The table below covers 6 crystals of space group P6_3/mmc. For each one it gives the lattice parameter c and transverse speed of sound as I computed them with r2SCAN+rVV10 in the unnamed plane-wave code.

```
crystal    c (Å)  transverse speed of sound (km/s)
Pb3BPO3  11.9655                             1.785
CrB2     12.7053                             6.992
VB2      13.3253                             7.102
Ba3BPO3  13.4863                             2.558
MoB2     13.9112                             5.753
WB2      13.9538                             4.357
```

For these entries the lattice parameter c and the transverse speed of sound look unrelated, at least without a clear trend one way or the other. VB2 has the highest transverse speed of sound in the table at 7.102 km/s, and Pb3BPO3 has the lowest transverse speed of sound at 1.785 km/s. Replacing one element by the next one down its group (CrB2 6.992 km/s, MoB2 5.753 km/s, WB2 4.357 km/s) lowers the transverse speed of sound every time.